Values of lattice parameter a, density of states near the Fermi level and band gap for a set of crystals with the cubic perovskite structure

Below are the lattice parameter a, density of states near the Fermi level and band gap of 18 crystals with the cubic perovskite structure. None of these numbers comes from experiment. They were all calculated in the unnamed plane-wave code at the r2SCAN level.

| crystal | a (Å) | DOS within 0.2 eV of the Fermi level (states/eV per atom) | band gap (eV) |
|---|---|---|---|
| TiGaO3 | 3.84 | 0.29 | 0.000 |
| PbSbO3 | 4.17 | 0.14 | 0.000 |
| KWO3 | 3.92 | 0.20 | 0.000 |
| SrPbO3 | 4.23 | 0.12 | 0.000 |
| ZrCdO3 | 4.10 | 0.18 | 0.000 |
| NaWO3 | 3.88 | 0.20 | 0.000 |
| BaScO3 | 4.18 | 1.08 | 0.000 |
| SrTaO3 | 4.03 | 0.23 | 0.000 |
| CaNbO3 | 4.00 | 0.24 | 0.000 |
| CaNiF3 | 4.06 | 0.51 | 0.000 |
| AlGaO3 | 3.62 | 0.36 | 0.000 |
| BaMoO3 | 4.04 | 0.38 | 0.000 |
| CaSbO3 | 4.14 | 0.13 | 0.000 |
| SrSbO3 | 4.18 | 0.13 | 0.000 |
| CaNiCl3 | 4.67 | 0.30 | 0.000 |
| KCoF3 | 4.04 | 0.93 | 0.000 |
| SrNbO3 | 4.04 | 0.24 | 0.000 |
| BaNbO3 | 4.10 | 0.25 | 0.000 |

Now compare density of states near the Fermi level and lattice parameter a. In this table there is no clear relation between them. Start with the extremes. CaNiCl3 has the largest lattice parameter a in the table, at 4.67 Å. AlGaO3 has the smallest, at 3.62 Å.